## Table of effective electron mass and band gap for crystals of space group C2

For 8 crystals of space group C2, the effective electron mass and band gap were calculated at the mBJ level using VASP. The results are collected in the following table. Before the calculations, each structure was relaxed using PBEsol.

```
crystal         electron mass (mₑ)  band gap (eV)
HfSiGe2O8                     0.85           7.22
HfZnSi2O7                     0.68           6.32
Hf2GeO6                       1.26           6.15
Hf2CO6                        1.83           5.93
ZnSi2GeO7                     0.46           5.34
MgZnAs2O7                     0.48           4.35
HfSi2Ge2Sn3O16                0.37           3.79
MgHgAs2O7                     0.43           3.34
```

In general, the larger the band gap, the larger the effective electron mass, although the trend is not strict. The trend does not hold for every pair. HfSiGe2O8 has the larger band gap (7.22 eV against 5.93 eV), yet its effective electron mass is smaller than that of Hf2CO6 (0.85 mₑ against 1.83 mₑ). The band gap is largest for HfSiGe2O8 and smallest for MgHgAs2O7, at 7.22 eV and 3.34 eV respectively. Of the crystals in the table, 5 contain hafnium. Their mean band gap is 5.88 eV, against 4.34 eV for the others.